### Table: maximum atomic spin moments of crystals that contain copper

The following 11 crystals that contain copper were calculated with PW91 in SIESTA. The table gives their maximum atomic spin moments. The crystal structures were relaxed with PBEsol before these calculations. The mean atomic mass is computed from the formula and is not an output of the calculations.

| crystal | mean atomic mass (u) | max. spin moment of an atom (μB) |
|---|---|---|
| CdCu2SnO4 (P-3m1) | 52.78 | 0.0 |
| In2CuSnO6 (P-6m2) | 50.79 | 0.0 |
| MgCdCuO3 (P3m1) | 41.38 | 0.0 |
| GaInCuO4 (R3m) | 44.58 | 0.6 |
| Co3Cu (Pmmm) | 60.09 | 1.6 |
| CoCuAg2 (C2/m) | 84.55 | 1.7 |
| Mn2Cu2AsP (P4mm) | 57.14 | 2.4 |
| CuCrO2 (C2/m) | 36.88 | 2.7 |
| Mn2Cu2SbAs (P4mm) | 72.27 | 3.7 |
| Mn2Cu2BiAs (P4mm) | 86.81 | 3.8 |
| KMnCuS2 (I-4m2) | 44.34 | 4.1 |

No consistent trend links the mean atomic mass to the maximum atomic spin moment across these crystals.